### Crystals of space group Immm that contain palladium: calculated formation energy and lattice parameter a

Listed below are 7 crystals of space group Immm that contain palladium together with their formation energy and lattice parameter a. These values were obtained from calculations with PBE+U performed in VASP 6.6.1. Unlike the other columns, the mean atomic mass was derived from the formula of each crystal rather than calculated.

| crystal | formation energy (eV/atom) | mean atomic mass (u) | a (Å) |
|---|---|---|---|
| SrGd2Pd6P6 | -0.91 | 82 | 4.169 |
| Gd3Pd4Si4 | -0.90 | 92 | 4.183 |
| Gd2TmPd4Ge4 | -0.85 | 109 | 4.230 |
| Eu3Pd4Si2Ge2 | -0.73 | 98 | 4.303 |
| EuTmPd2Ge4 | -0.71 | 103 | 4.440 |
| EuPdGe2 | -0.63 | 101 | 4.549 |
| LaEu2Zn4Pd4 | -0.61 | 103 | 4.321 |

Among these crystals, SrGd2Pd6P6 had the smallest lattice parameter a (4.169 Å) and EuPdGe2 the largest (4.549 Å). On the whole, the formation energy increased with the lattice parameter a, so that crystals with a larger lattice parameter a mostly had a higher formation energy. A comparison of EuTmPd2Ge4 and LaEu2Zn4Pd4 gave a contrary result: EuTmPd2Ge4 had a larger lattice parameter a (4.440 Å, against 4.321 Å for LaEu2Zn4Pd4), but its formation energy was lower (-0.71 eV/atom, against -0.61 eV/atom). The 3 crystals that contain gadolinium had a mean lattice parameter a of 4.194 Å, against 4.403 Å for the others.